The table below gives the change in volume per atom and distance to the site's neighbours for 6 platinum-doped crystals that contain silver, all of them calculated with r2SCAN in VASP.

```
crystal   crystal structure                      defect  change in volume (%)  mean distance to neighbours (Å)
InAgS2                I-42d  Pt-doped, cell of 32 atoms                 −1.09                             2.40
VAg3Te4               P-43m  Pt-doped, cell of 32 atoms                 −1.67                             2.60
Ag3Au            Cu3Au type  Pt-doped, cell of 32 atoms                 −0.58                             2.88
Ag                      fcc  Pt-doped, cell of 27 atoms                 −0.76                             2.88
Ti2Ag                I4/mmm  Pt-doped, cell of 27 atoms                 −0.84                             2.89
Ta2Al5Ag             P4/mmm  Pt-doped, cell of 32 atoms                 −0.32                             2.94
```

The calculated change in volume per atom is smallest for Pt-doped VAg3Te4, with −1.67 %, and largest for Pt-doped Ta2Al5Ag, with −0.32 %. I observe a general tendency for the change in volume per atom to be larger in crystals whose distance to the site's neighbours is larger, with some exceptions. An exception is Pt-doped Ti2Ag: its distance to the site's neighbours of 2.89 Å is larger than that of Pt-doped Ag3Au (2.88 Å), but its change in volume per atom is smaller, −0.84 % compared with −0.58 %.